The bulk modulus, formation energy, maximum zone-centre phonon frequency without LO shift and Young's modulus of crystals that contain oxygen

Calculations with MACE-MPA-0+D3(BJ), carried out in MACE 0.3.16, give the bulk modulus, formation energy, maximum zone-centre phonon frequency without LO shift and Young's modulus of the 17 crystals that contain oxygen listed below.

```
crystal             bulk modulus (GPa)  formation energy (eV/atom)  max. phonon at Γ, no LO shift (cm⁻¹)  Young's modulus (GPa)
CdSnO3 (R32)                     146.6                      -1.632                                 618.3                 132.18
TaPO4 (Cmmm)                     167.6                      -2.091                                 621.6                 218.22
MgGaInO4 (Imma)                  153.3                      -2.205                                 628.0                 176.85
Ga2InBiO6 (R3)                   146.8                      -1.813                                 637.4                 167.38
LaSc2BiO6 (R3)                   114.1                      -3.173                                 649.1                 154.52
Ge2CO2 (I-4m2)                    99.3                      -0.780                                 662.4                 146.48
As4S3O3 (C2)                      21.8                      -0.681                                 675.6                  24.88
La2Si2O7 (Fd-3m)                 207.4                      -3.136                                 686.8                 267.58
LaTaSn2O6 (C2/m)                  91.4                      -2.517                                 749.9                 100.93
SiGe2PbO8 (Cmmm)                 201.3                      -1.839                                 765.5                 287.79
Ba2SrTi3O9 (P-3m1)               180.5                      -3.335                                 765.8                 278.00
Zr3GeO8 (C222)                   161.0                      -3.054                                 772.4                 109.68
GaSiO3 (P-31m)                   145.5                      -2.470                                 773.5                 170.30
Ti2GeO6 (C2)                      14.0                      -2.678                                 872.3                  35.29
SiGeO4 (Cmmm)                    258.3                      -2.382                                 878.7                 420.71
CuSO3 (P2_1/m)                    42.2                      -0.743                                 920.3                  57.02
SiGeSn2O8 (C2)                    11.4                      -1.956                                 937.2                  29.61
```

On the whole, a higher bulk modulus goes with a higher Young's modulus in this table. Compared with GaSiO3, Zr3GeO8 has the higher bulk modulus (161.0 GPa against 145.5 GPa). Even so, its Young's modulus is lower: 109.68 GPa against 170.30 GPa.